# Electron affinity and ionisation energy of single layers

Calculated values of electron affinity and ionisation energy for 7 single layers are collected in the table. The calculations used HSE06 in VASP. The crystal structures were relaxed beforehand with another method, rVV10.

| crystal | electron affinity (eV) | ionisation energy (eV) |
|---|---|---|
| HfIn2Se3 | 3.409 | 4.427 |
| Bi4Se3S3 | 4.184 | 5.838 |
| GeBi2Te4 | 4.224 | 5.610 |
| Sb4Se3S3 | 4.226 | 5.610 |
| BN | 1.004 | 6.655 |
| SnSe | 3.237 | 4.733 |
| BAs | 4.031 | 5.235 |

Here, knowing the electron affinity of a crystal says little about its ionisation energy. Of the crystals in the table, Sb4Se3S3 has the largest electron affinity, 4.226 eV, and BN the smallest electron affinity, 1.004 eV.